Using VASP with PBE+D3(BJ), we calculated the density and volume per atom of 18 crystals of three elements, and the results are collected in the table. Mean atomic mass is not a calculated result but follows from the chemical formula.

```
crystal    structure  density (g/cm³)  volume per atom (Å³)  mean atomic mass (u)
K3BrCl2        P-6m2              2.3                 32.36                    45
InBi3Te3         R3m              8.3                 32.13                   161
HfSnTe4         P2/m              7.3                 30.57                   135
Ga3InSb4         R3m              5.5                 30.37                   101
AlGa3Sb4       P-43m              5.2                 28.88                    90
MgHgCl4        P-4m2              3.8                 26.99                    61
Ga2TeS         P-6m2              4.8                 25.67                    75
NaInCl4         P3m1              3.2                 24.33                    47
LiInCl4         R-3m              3.3                 22.41                    44
Pt3SnSe8        C2/m              8.8                 21.07                   111
Pt4SnSe10       C2/m              9.0                 20.83                   113
As3Se2S        P-3m1              5.7                 20.08                    69
W4Se7S            Cm              9.3                 19.57                   110
NbSbC2        P6_3mc              5.7                 17.50                    60
MgSnO2          Pmm2              4.5                 16.25                    44
KCuF2         P4/mmm              3.8                 15.27                    35
ZnPbO3          C2/m              7.6                 13.95                    64
TaPC2            R3m              8.5                 11.52                    59
```

W4Se7S has the highest density in the table, at 9.3 g/cm³, and K3BrCl2 the lowest, at 2.3 g/cm³. Sorting by density shows a tendency: the higher the density, the higher the mean atomic mass, with some departures. For TaPC2 (density 8.5 g/cm³, mean atomic mass 59 u) and Ga3InSb4 (density 5.5 g/cm³, mean atomic mass 101 u), the tendency fails: the higher density belongs to TaPC2, yet its mean atomic mass is lower. More room per atom decides the case of Ga3InSb4 and TaPC2: 30.37 Å³ against 11.52 Å³. With density equal to mean atomic mass over volume per atom, this makes Ga3InSb4 the less dense crystal despite its heavier atoms. Also against the trend: W4Se7S has a higher density than InBi3Te3 (9.3 g/cm³ vs. 8.3 g/cm³) but a lower mean atomic mass (110 u vs. 161 u). Volume per atom explains why InBi3Te3 is less dense than W4Se7S although its atoms are heavier: 32.13 Å³ against 19.57 Å³. Density is mean atomic mass divided by this volume. The 4 crystals that contain chlorine have a mean density of 3.1 g/cm³, the others one of 6.7 g/cm³.